For 7 films that contain indium, the minimum direct gap, electron affinity and ionisation energy were calculated with r2SCAN+D4 using VASP 6.6.1 and are given below. Before the present calculations, all structures had been relaxed using r2SCAN.

```json
[
  {"crystal": "InAs(001)", "crystal structure": "Pa-3", "film": "11.1 Å", "minimum direct gap (eV)": 0.617, "electron affinity (eV)": 4.4, "ionisation energy (eV)": 5.00},
  {"crystal": "Al2InSb3(100)", "crystal structure": "I-4m2", "film": "11.1 Å", "minimum direct gap (eV)": 1.191, "electron affinity (eV)": 4.1, "ionisation energy (eV)": 4.93},
  {"crystal": "AlIn2SbP2(010)", "crystal structure": "Imm2", "film": "4.3 Å", "minimum direct gap (eV)": 1.247, "electron affinity (eV)": 3.4, "ionisation energy (eV)": 4.67},
  {"crystal": "AlGaInN3(100)", "crystal structure": "P2_1", "film": "9.8 Å", "minimum direct gap (eV)": 1.706, "electron affinity (eV)": 3.8, "ionisation energy (eV)": 5.54},
  {"crystal": "LiInSi2O6(001)", "crystal structure": "C2/c", "film": "5.1 Å", "minimum direct gap (eV)": 1.832, "electron affinity (eV)": 4.4, "ionisation energy (eV)": 6.23},
  {"crystal": "InI(100)", "crystal structure": "Cmcm", "film": "9.5 Å", "minimum direct gap (eV)": 2.040, "electron affinity (eV)": 3.4, "ionisation energy (eV)": 5.41},
  {"crystal": "GaInP2(11-20)", "crystal structure": "P3m1", "film": "8.0 Å", "minimum direct gap (eV)": 2.132, "electron affinity (eV)": 3.7, "ionisation energy (eV)": 5.65}
]
```

Values of minimum direct gap extend from 0.617 eV, calculated for InAs(001), up to 2.132 eV, calculated for GaInP2(11-20). In most cases, the minimum direct gap is larger where the ionisation energy is higher. The tendency is not followed by InAs(001) and AlIn2SbP2(010). Although the ionisation energy of InAs(001) is higher (5.00 eV against 4.67 eV), its minimum direct gap is smaller than that of AlIn2SbP2(010) (0.617 eV against 1.247 eV).